The table listed the density of states near the Fermi level and work function of 6 films with (001) faces, calculated with LDA in Quantum ESPRESSO. The geometries used here came from an earlier relaxation with PBE.

```
crystal       crystal structure                     film  DOS within 0.2 eV of the Fermi level (states/eV per atom)  work function (eV)
Pt3Rh2(001)                   –  10 Å, Rh at the surface                                                       2.12                5.55
Pt(001)                       –  10 Å, Pt at the surface                                                       1.89                6.08
Mo(001)                       –   8 Å, Mo at the surface                                                       1.41                4.27
Au2Mo3(001)                   –   8 Å, Au at the surface                                                       0.95                5.44
WSi2(001)                I4/mmm                    7.9 Å                                                       0.64                4.68
Zr2HfN3(001)             I4/mmm                   20.6 Å                                                       0.35                2.52
```

Crystals with a higher density of states near the Fermi level tended to have a larger work function as well. Compared with Pt(001), Pt3Rh2(001) had a higher density of states near the Fermi level, 2.12 states/eV per atom against 1.89 states/eV per atom, but a smaller work function, 5.55 eV against 6.08 eV, contrary to the tendency. Of the crystals listed, Pt(001) had the largest work function, 6.08 eV, and Zr2HfN3(001) had the smallest work function, 2.52 eV.